## Calculated minimum direct gaps of crystals of three elements

I've put the minimum direct gaps of 7 crystals of three elements into the table below. The figures come from SCAN calculations run in VASP 6.6.1. I should mention that the crystal structures were relaxed beforehand with PBE, not with the method used here. I worked out the mean atomic mass from each formula, so it isn't a product of the calculations.

| crystal | mean atomic mass (u) | minimum direct gap (eV) |
|---|---|---|
| Sc5AlN6 (C2/m) | 28 | 0.8 |
| Al3GaS6 (R3) | 34 | 2.5 |
| GaCuO2 (P6_3/mmc) | 41 | 1.9 |
| PbTiO3 (P4mm) | 61 | 3.2 |
| NbBiO4 (P-4m2) | 61 | 1.2 |
| K2SeBr6 (Fm-3m) | 71 | 2.2 |
| ZnPb3S4 (R-3m) | 102 | 0.8 |

The minimum direct gap does not follow the mean atomic mass in any clear way in this set.